# Band gap, surface energy and ionisation energy for a set of films that contain caesium

Each row gives the calculated band gap, surface energy and ionisation energy of one of 7 films that contain caesium (PBEsol, the unnamed code).

| crystal | crystal structure | film | band gap (eV) | surface energy (J/m²) | ionisation energy (eV) |
|---|---|---|---|---|---|
| CsCd4P3(11-20) | R-3m | 8.7 Å | 0.4 | 0.437 | 4.1 |
| Cs2O(001) | Pnnm | 10.5 Å | 0.4 | 0.276 | 1.7 |
| Cs3RbI2Br2(10-10) | R-3m | 6.0 Å | 3.1 | 0.168 | 4.8 |
| CsCl(110) | CsCl type | 11.5 Å | 4.5 | 0.168 | 5.5 |
| Cs3Rb3IBr2Cl3(100) | Cmm2 | 8.7 Å | 3.7 | 0.150 | 5.1 |
| Cs2PtBr6(110) | Fm-3m | 11.3 Å | 1.3 | 0.107 | 6.3 |
| Cs2TeCl6(111) | Fm-3m | 12.1 Å | 2.7 | 0.060 | 6.1 |

The surface energy ranges from 0.060 J/m² for Cs2TeCl6(111) to 0.437 J/m² for CsCd4P3(11-20). Broadly, surface energy and ionisation energy run opposite, so a higher surface energy usually means a lower ionisation energy.

The trend fails for CsCd4P3(11-20) against Cs2O(001). With the higher surface energy (0.437 J/m² against 0.276 J/m²), CsCd4P3(11-20) has the higher ionisation energy (4.1 eV against 1.7 eV). Mean surface energy: 0.126 J/m² for the 3 crystals that contain chlorine, 0.247 J/m² for the rest.